For 12 crystals that contain oxygen, shear modulus, mean nearest-neighbour distance, Poisson's ratio and elastic constant C44 were calculated with SevenNet-l3i5 using SevenNet 0.13.0. The results are given below.

```
crystal,structure,shear modulus (GPa),mean nearest-neighbour distance (Å),Poisson's ratio,C44 (GPa)
CeNO4,I4_1/amd,28,1.5870,0.3751,44.96
Mg4SiGeO8,P3m1,60,1.8226,0.2725,64.58
Ga2O3,R-3c,83,1.9512,0.3187,66.99
YAlGa2O6,R3,67,1.9686,0.3201,63.65
ZnCuO2,P-4m2,18,1.9885,0.4305,32.00
GeSb2O6,R3,29,1.9947,0.2985,29.80
AlGaAg2O4,P-3m1,48,2.0179,0.3504,15.86
Y2ScAlO6,P-6m2,70,2.0300,0.3106,94.49
Sr2NbAlO6,P4/mmm,97,2.1047,0.2498,96.30
Sr2NbRuO6,P4/mmm,67,2.1490,0.3211,52.02
Ca4ZrO6,R-3c,39,2.2033,0.3035,42.88
Ca3MnO4,P4/mmm,66,2.3179,0.2535,66.13
```

On the whole, elastic constant C44 follows shear modulus. Entries with a higher shear modulus mostly show a higher elastic constant C44. Compare AlGaAg2O4 (shear modulus 48 GPa, elastic constant C44 15.86 GPa) with CeNO4 (shear modulus 28 GPa, elastic constant C44 44.96 GPa). Here the crystal with the higher shear modulus has the lower elastic constant C44. Another exception occurs for Sr2NbRuO6 relative to Mg4SiGeO8. Shear modulus: 67 GPa for Sr2NbRuO6, 60 GPa for Mg4SiGeO8, so the shear modulus of Sr2NbRuO6 is higher. Elastic constant C44: 52.02 GPa for Sr2NbRuO6, 64.58 GPa for Mg4SiGeO8, so the elastic constant C44 of Sr2NbRuO6 is lower. Of all entries, Sr2NbAlO6 has the highest elastic constant C44, 96.30 GPa, and AlGaAg2O4 the lowest, 15.86 GPa.